For 9 point defects in crystals that contain nitrogen I calculated the distance to the site's neighbours, density of states near the Fermi level and change in volume per atom with HSE06, using the unnamed plane-wave code. The results are in the table below.

| crystal | crystal structure | defect | mean distance to neighbours (Å) | DOS within 0.4 eV of the Fermi level (states/eV per atom) | change in volume (%) |
|---|---|---|---|---|---|
| Ti2N | I4_1/amd | 12.5% V | 1.98 | 0.348 | −1.91 |
| Zr3InN2 | P6_3/mmc | S-doped, cell of 36 atoms | 2.47 | 0.346 | 2.17 |
| MoN | P6_3/mmc | 6.25% Na | 2.24 | 0.276 | 0.25 |
| Sc3InN2 | P6_3/mmc | 6.25% P | 2.41 | 0.246 | 2.40 |
| HfN | rock salt | 3.7% Cd | 2.33 | 0.229 | 0.51 |
| Zr5C3N2 | R-3m | Mo-doped, cell of 30 atoms | 2.30 | 0.198 | −1.41 |
| Y4TaN5 | I4 | O-doped, cell of 40 atoms | 2.43 | 0.189 | −0.59 |
| Nb4N5 | I4/m | O-doped, cell of 36 atoms | 2.27 | 0.161 | 0.39 |
| Y4HfN5 | I4/m | S-doped, cell of 30 atoms | 2.59 | 0.145 | 3.08 |

I see a general tendency for a larger change in volume per atom to go with a larger distance to the site's neighbours. MoN with 6.25% Na does not fit the trend. Compared with Mo-doped Zr5C3N2, its change in volume per atom is larger (0.25 % against −1.41 %), while its distance to the site's neighbours is smaller (2.24 Å against 2.30 Å).

I also found HfN with 3.7% Cd and O-doped Y4TaN5 going against it. With 0.51 % against −0.59 %, HfN with 3.7% Cd has a larger change in volume per atom than O-doped Y4TaN5, while its distance to the site's neighbours of 2.33 Å is smaller than that of O-doped Y4TaN5, which is 2.43 Å. Of all entries, S-doped Y4HfN5 has the largest distance to the site's neighbours, at 2.59 Å, and Ti2N with 12.5% V has the smallest, at 1.98 Å.